### Calculated values of ionisation energy, electron affinity and band gap across sheets that contain zirconium

For 10 sheets that contain zirconium, we report the ionisation energy, electron affinity and band gap as obtained from calculations with HSE06, run in VASP. Structural relaxation was done in a separate, earlier step with PBE+D3(BJ), and the values here were computed on the resulting structures.

```
crystal                       form  ionisation energy (eV)  electron affinity (eV)  band gap (eV)
ZrSnS4                    4 layers                   7.021                   6.211           0.81
ZrNCl                     2 layers                   7.254                   4.398           2.86
ZrHf3Se8                  2 layers                   5.949                   4.911           1.04
ZrBrN       turned 180°, Br over N                   6.838                   4.309           2.53
ZrS2                      3 layers                   6.902                   5.127           1.77
ZrSe2                     4 layers                   5.954                   5.103           0.85
ZrHf3Se4S4            single layer                   6.311                   4.945           1.37
ZrSn3Se8              single layer                   6.532                   5.656           0.88
ZrHf2Se6                  2 layers                   5.944                   4.941           1.00
ZrHfSe4                   4 layers                   5.931                   5.043           0.89
```

In general, the electron affinity runs against the band gap: where the band gap is larger, the electron affinity is usually smaller. An example that runs the other way is ZrS2, whose band gap of 1.77 eV is larger than the 1.00 eV of ZrHf2Se6, while its electron affinity, 5.127 eV, is larger than the 4.941 eV found for ZrHf2Se6.

Splitting the table into the 6 crystals that contain selenium and all others gives mean band gaps of 1.01 eV and 1.99 eV, respectively. Among the crystals listed, the largest band gap belongs to ZrNCl (2.86 eV) and the smallest band gap to ZrSnS4 (0.81 eV).